**Density of states near the Fermi level, change in volume per atom and substitution energy of point defects in crystals that contain oxygen: calculated values**

Scope: 10 point defects in crystals that contain oxygen. Quantities: density of states near the Fermi level, change in volume per atom and substitution energy. Method: PBE, run in the unnamed code.

| crystal | crystal structure | defect | DOS within 0.4 eV of the Fermi level (states/eV per atom) | change in volume (%) | substitution energy (eV) |
|---|---|---|---|---|---|
| Ba2YCu3O8 | P4/mmm | Cs-doped, cell of 28 atoms | 0.602 | 1.1 | 5.3 |
| ZnCuO2 | P-4m2 | Al-doped, cell of 32 atoms | 0.566 | −0.7 | −4.3 |
| Ti3WO8 | Cmmm | Cl-doped, cell of 24 atoms | 0.436 | 5.0 | 3.4 |
| TiV3O8 | Cmmm | N-doped, cell of 24 atoms | 0.389 | 2.6 | 2.9 |
| TaWO4 | P-42_1m | Cl-doped, cell of 24 atoms | 0.342 | 3.8 | 3.5 |
| SrCu2O3 | Pmmn | Lu-doped, cell of 48 atoms | 0.320 | −1.7 | −1.3 |
| IrWO5 | Amm2 | Mo-doped, cell of 28 atoms | 0.308 | −0.1 | 0.6 |
| Ba2Hg3Pd7O14 | C2/m | Sn-doped, cell of 26 atoms | 0.216 | 2.5 | −1.0 |
| La2CuO4 | Cmce | Li-doped, cell of 28 atoms | 0.120 | −1.9 | −2.7 |
| Al3In2CuO8 | Cm | Sn-doped, cell of 28 atoms | 0.051 | 1.6 | 1.1 |

Crystals with a larger change in volume per atom mostly have a higher substitution energy as well. The tendency does not hold for N-doped TiV3O8 and Cs-doped Ba2YCu3O8. Although N-doped TiV3O8 has the larger change in volume per atom, 2.6 % against 1.1 %, its substitution energy of 2.9 eV is lower than the 5.3 eV of Cs-doped Ba2YCu3O8. The extremes of substitution energy are 5.3 eV for Cs-doped Ba2YCu3O8 and −4.3 eV for Al-doped ZnCuO2.

Conventions: neutral defects, atoms exchanged with the pure elements.